Calculated work function, density of states near the Fermi level and surface energy for films with (100) faces

All 7 films with (100) faces in the table were run through GPAW 26.7.0 with PBE to obtain their work function, density of states near the Fermi level and surface energy.

| crystal | crystal structure | film | work function (eV) | DOS within 0.2 eV of the Fermi level (states/eV per atom) | surface energy (J/m²) |
|---|---|---|---|---|---|
| SrNi2As2(100) | I4/mmm | 6.2 Å | 3.78 | 0.788 | 0.9 |
| PdSn(100) | Pnma | 9.3 Å | 4.27 | 0.422 | 1.1 |
| ZrTe(100) | Pnma | 14.8 Å | 4.53 | 0.779 | 1.3 |
| NbVAsP(100) | Imm2 | 5.0 Å | 4.06 | 0.731 | 2.2 |
| NbV(100) | Cmmm | 9.6 Å | 3.60 | 1.136 | 2.3 |
| Hf4CN(100) | Cmmm | 7.6 Å | 3.62 | 0.840 | 2.4 |
| Zr4Hf2C3N3(100) | C2/m | 9.8 Å | 3.19 | 0.428 | 3.1 |

There is a general tendency for a larger work function to come with a lower surface energy. An exception is ZrTe(100) against SrNi2As2(100). Its work function is larger (4.53 eV against 3.78 eV), yet its surface energy is higher (1.3 J/m² against 0.9 J/m²). At the top of the range sits ZrTe(100), with a work function of 4.53 eV. Zr4Hf2C3N3(100) is at the bottom with 3.19 eV.